This file holds effective electron mass and effective hole mass for 7 crystals of three elements. The values come from r2SCAN+rVV10 calculations run in VASP 6.6.1. Before these calculations, all structures had been relaxed with HSE06.

```
crystal           electron mass (mₑ)  hole mass (mₑ)
In7As3P4 (R3m)                  0.04             0.1
Sr3PbO4 (Pm-3m)                 0.34             0.2
MgAs2P2 (P2_1/c)                0.37             0.3
MgAs3P (Pc)                     0.33             0.3
Mg2AsP7 (P1)                    0.41             0.4
BaSr3O4 (Pm-3m)                 0.51             0.9
Sr3CaO4 (Pm-3m)                 0.52             0.9
```

The table shows a trend. Where the effective electron mass is larger, the effective hole mass is mostly larger. The trend does not hold for Sr3PbO4 and MgAs3P. Effective electron mass: 0.34 mₑ for Sr3PbO4, 0.33 mₑ for MgAs3P. Effective hole mass: 0.2 mₑ for Sr3PbO4, 0.3 mₑ for MgAs3P. So Sr3PbO4 has the larger effective electron mass, but its effective hole mass is smaller. The 3 crystals that contain oxygen have a mean effective electron mass of 0.46 mₑ. The others have a mean of 0.29 mₑ. Among these crystals, the effective electron mass of Sr3CaO4 is largest, at 0.52 mₑ. The effective electron mass of In7As3P4 is smallest, at 0.04 mₑ.